**Minimum direct gap, electron affinity and ionisation energy across films that contain tellurium**

Here we give the minimum direct gap, electron affinity and ionisation energy for 7 films that contain tellurium. These are calculated values, obtained with rVV10 in VASP. The crystal structures used here had been relaxed beforehand with PBEsol.

| crystal | crystal structure | film | minimum direct gap (eV) | electron affinity (eV) | ionisation energy (eV) |
|---|---|---|---|---|---|
| Cs2RbIn3Te6(101) | – | 8 Å, Cs at the surface | 1.5 | 3.2 | 4.473 |
| RbInTe2(101) | – | 8 Å, Rb at the surface | 1.5 | 3.4 | 4.676 |
| RbK2In3Te6(101) | – | 8 Å, K at the surface | 1.4 | 3.5 | 4.837 |
| RbIn3Au2Te6(101) | – | 8 Å, Au at the surface | 1.3 | 4.1 | 5.269 |
| GaAuTeSe(11-20) | R3m | 8.6 Å | 0.8 | 4.4 | 5.189 |
| CdCu2SiTe4(100) | I-42m | 15.2 Å | 0.7 | 4.7 | 5.269 |
| Ge4SnTe5(010) | Cm | 8.4 Å | 0.5 | 4.2 | 4.620 |

- Crystals with a larger electron affinity tend to have a smaller minimum direct gap, though not without exceptions.
- Compare GaAuTeSe(11-20) and Ge4SnTe5(010). The electron affinity of GaAuTeSe(11-20) (4.4 eV) is larger than that of Ge4SnTe5(010) (4.2 eV), but the minimum direct gap of GaAuTeSe(11-20) (0.8 eV) is larger than that of Ge4SnTe5(010) (0.5 eV).
- The 4 crystals that contain indium have a mean minimum direct gap of 1.4 eV, compared with 0.7 eV for the rest.